### Calculated elastic constant C33, elastic constant C44, formation energy and elastic constant C12 of crystals of space group P-6m2

For 8 crystals of space group P-6m2, the table gives elastic constant C33, elastic constant C44, formation energy and elastic constant C12 as calculated with PET-OMat-S in UPET.

| crystal | C33 (GPa) | C44 (GPa) | formation energy (eV/atom) | C12 (GPa) |
|---|---|---|---|---|
| In2Ni3Cu | 252 | 14.91 | 0.01 | 202 |
| VCo2Pd2Ge | 287 | 23.85 | −0.03 | 236 |
| Rb6AsP | 24 | 4.02 | −0.20 | 11 |
| Pt4SiGe | 164 | 49.01 | −0.35 | 305 |
| VMoB4 | 598 | 216.42 | −0.52 | 120 |
| YGaN2 | 222 | 85.63 | −0.77 | 137 |
| TaNb4N5 | 759 | 198.10 | −1.16 | 185 |
| GdYN2 | 245 | 82.28 | −1.62 | 130 |

At 0.01 eV/atom, the formation energy of In2Ni3Cu is the highest in the table. At −1.62 eV/atom, that of GdYN2 is the lowest. Elastic constant C44 and formation energy tend to move in opposite directions, a higher elastic constant C44 mostly paired with a lower formation energy. Compare VMoB4 with GdYN2: elastic constant C44 216.42 GPa against 82.28 GPa, formation energy −0.52 eV/atom against −1.62 eV/atom. The elastic constant C44 of VMoB4 is higher, and still its formation energy is higher. Averaged over the 3 crystals that contain nitrogen, the formation energy is −1.18 eV/atom, against −0.22 eV/atom for the others.